# Calculated distance to the site's neighbours, substitution energy, change in volume per atom and density of states near the Fermi level for arsenic-doped crystals

Listed below are 14 arsenic-doped crystals with their distance to the site's neighbours, substitution energy, change in volume per atom and density of states near the Fermi level, as calculated with PBEsol in the unnamed code.

```
crystal        crystal structure                      defect  mean distance to neighbours (Å)  substitution energy (eV)  change in volume (%)  DOS within 0.4 eV of the Fermi level (states/eV per atom)
Y5Si3                   P6_3/mcm  As-doped, cell of 32 atoms                           3.1822                      -1.3                  -0.3                                                       0.69
TiFe4Si3                  P4/mmm  As-doped, cell of 32 atoms                           2.3831                       2.0                   0.8                                                       0.60
GaIn3GeTe5                  Imm2  As-doped, cell of 30 atoms                           2.7712                       0.4                  -1.7                                                       0.38
Ni6Pt2Si3Ge                   Pm  As-doped, cell of 24 atoms                           2.5847                       1.5                   3.3                                                       0.35
Pt2Si3                  P6_3/mmc  As-doped, cell of 40 atoms                           2.6847                       0.6                   0.7                                                       0.31
WP2                         C2/m  As-doped, cell of 36 atoms                           2.6678                       0.6                   0.6                                                       0.30
HfN                    rock salt  As-doped, cell of 54 atoms                           2.4546                       5.3                   2.5                                                       0.29
PtTeS                         Cm  As-doped, cell of 36 atoms                           2.5014                       0.0                  -1.3                                                       0.27
CdCu2SnTe2Se2               Fmm2  As-doped, cell of 32 atoms                           2.4567                       0.6                  -1.5                                                       0.27
Co2NiSi6                   P-3m1  As-doped, cell of 36 atoms                           2.3387                       1.0                   1.1                                                       0.24
Cu2GeS3                     Imm2  As-doped, cell of 30 atoms                           2.3295                       1.3                   1.0                                                       0.22
Pd2Si                      P-62m  As-doped, cell of 27 atoms                           2.6314                       0.8                   0.9                                                       0.20
Si3GeC2                   Cmc2_1  As-doped, cell of 24 atoms                           2.3464                       0.2                   0.2                                                       0.19
Mo3Si5Ge                    Fmm2  As-doped, cell of 27 atoms                           2.6541                       1.0                   0.9                                                       0.18
```

Of the crystals listed, As-doped Ni6Pt2Si3Ge had the largest change in volume per atom, 3.3 %, and As-doped GaIn3GeTe5 had the smallest change in volume per atom, -1.7 %. Crystals with a larger change in volume per atom tended to have a higher substitution energy as well.

Compared with As-doped TiFe4Si3, As-doped Co2NiSi6 had a larger change in volume per atom, 1.1 % against 0.8 %, but a lower substitution energy, 1.0 eV against 2.0 eV, contrary to the tendency. A mean change in volume per atom of -1.5 % was found for the 3 crystals that contain tellurium, compared with 1.1 % for the remainder.

All defects were neutral. Their energies referred to atoms exchanged with the pure elements.